# Results for crystals of space group Fm-3m: bulk moduli

Calculations with PBEsol in the unnamed plane-wave code provided the bulk moduli of 8 crystals of space group Fm-3m, which are listed in the table below. The mean atomic mass in the table is not a calculated result but follows directly from the chemical formula.

| crystal | bulk modulus (GPa) | mean atomic mass (u) |
|---|---|---|
| SnSb | 59 | 120.23 |
| AgI | 47 | 117.39 |
| Rb2TiCl6 | 13 | 47.94 |
| AlN | 263 | 20.49 |
| K2PtBr6 | 15 | 83.63 |
| Rb2SnBr6 | 13 | 85.45 |
| SeS | 89 | 55.52 |
| K2TaCl6 | 15 | 52.43 |

No clear trend connects the mean atomic mass with the bulk modulus among these crystals.